The band gaps of crystals that contain sulfur

For 11 crystals that contain sulfur, the band gaps come from calculations with G0W0@PBE in ABINIT. The table collects them. The structures used here were relaxed with PBE+D3(BJ) before these calculations were made. Unlike the other columns, the mean atomic mass was not calculated. It is taken from the formula.

```
crystal,structure,band gap (eV),mean atomic mass (u)
GeS2,P4_2/nmc,2.17,46
ZrSnS4,P3m1,1.74,56
AlPTe2S2,C2,1.41,63
TiSnS4,P3m1,1.29,49
GeS2,CdI2 type,1.28,46
ZrPtS4,P2/m,1.24,69
Hf2SeS3,P3m1,1.24,89
ZrSnSeS3,P3m1,1.04,64
Sn2Se3S,P3m1,0.98,84
InPTe2S2,C2,0.81,78
Zr2Se3S,P3m1,0.71,75
```

As a tendency, the band gap is smaller in crystals whose mean atomic mass is higher. Compare Hf2SeS3 with Zr2Se3S. The mean atomic mass is 89 u for Hf2SeS3 and 75 u for Zr2Se3S. The band gap is 1.24 eV for Hf2SeS3 and 0.71 eV for Zr2Se3S, so it is larger for the crystal with the higher mean atomic mass.